**Crystals that contain germanium: formation energy, volume per atom, density of states near the Fermi level and density**

The values in the following table are the formation energy, volume per atom, density of states near the Fermi level and density of 11 crystals that contain germanium. I obtained them from r2SCAN calculations carried out in the unnamed plane-wave code.

```
crystal             formation energy (eV/atom)  volume per atom (Å³)  DOS within 0.2 eV of the Fermi level (states/eV per atom)  density (g/cm³)
Th2SiGe (Pmc2_1)                         -0.76                25.145                                                        0.5            9.325
Hf2Co4Si3Ge (Amm2)                       -0.61                13.335                                                        0.5            9.335
Ac4CdHgGe2 (R-3m)                        -0.53                31.366                                                        0.8            9.042
PdGe (Pnma)                              -0.42                16.133                                                        0.2            9.215
TaGe2 (P6_222)                           -0.19                16.031                                                        0.3           11.263
SrGeCO (P3m1)                             0.13                19.141                                                        0.9            4.083
TaGeC2 (P6_3mc)                           0.27                13.248                                                        0.3            8.699
AuGe4 (Ccce)                              0.28                19.058                                                        0.4            8.495
Si2Ge3C (P3m1)                            0.40                18.071                                                        0.1            4.381
SiGe (NiAs type)                          0.47                17.799                                                        0.3            4.698
Ge5C3 (Pm)                                0.55                14.301                                                        0.1            5.794
```

I see a general tendency for the density to be lower in crystals whose formation energy is higher. The tendency does not hold for Ge5C3 and SrGeCO: with 0.55 eV/atom the formation energy of Ge5C3 is higher than the 0.13 eV/atom of SrGeCO, while the density of Ge5C3, 5.794 g/cm³, is higher than that of SrGeCO, 4.083 g/cm³.